Calculated effective electron mass and formation energy of crystals of four elements

Below are 10 crystals of four elements. The effective electron mass and formation energy shown for them are PBEsol results from ABINIT. The mean atomic mass is not a calculated result. It follows directly from the formula.

| crystal | electron mass (mₑ) | formation energy (eV/atom) | mean atomic mass (u) |
|---|---|---|---|
| Li2TiWO6 (P4/m) | 0.480 | −2.4492 | 34.16 |
| SiGeSn2O6 (R3) | 0.883 | −1.9027 | 43.41 |
| Na2ScInO4 (P-3m1) | 0.312 | −2.0398 | 33.72 |
| NbTlPb2O6 (Amm2) | 0.544 | −1.5573 | 80.77 |
| TiAg4Se2S2 (Fmm2) | 0.715 | −0.4277 | 77.93 |
| ScGaIn2O6 (R3) | 0.280 | −2.1551 | 44.03 |
| K3TaNb2O9 (P4mm) | 0.402 | −2.6559 | 41.87 |
| Ba2TiSnO6 (Amm2) | 0.405 | −2.7412 | 53.72 |
| AlGaHgS4 (P2) | 0.212 | −0.7161 | 60.79 |
| Y2AlGaO6 (R3) | 0.612 | −3.0807 | 37.05 |

Put the effective electron mass next to the mean atomic mass. No clear pattern shows up in this set. SiGeSn2O6 has the largest effective electron mass here, 0.883 mₑ. AlGaHgS4 has the smallest, 0.212 mₑ.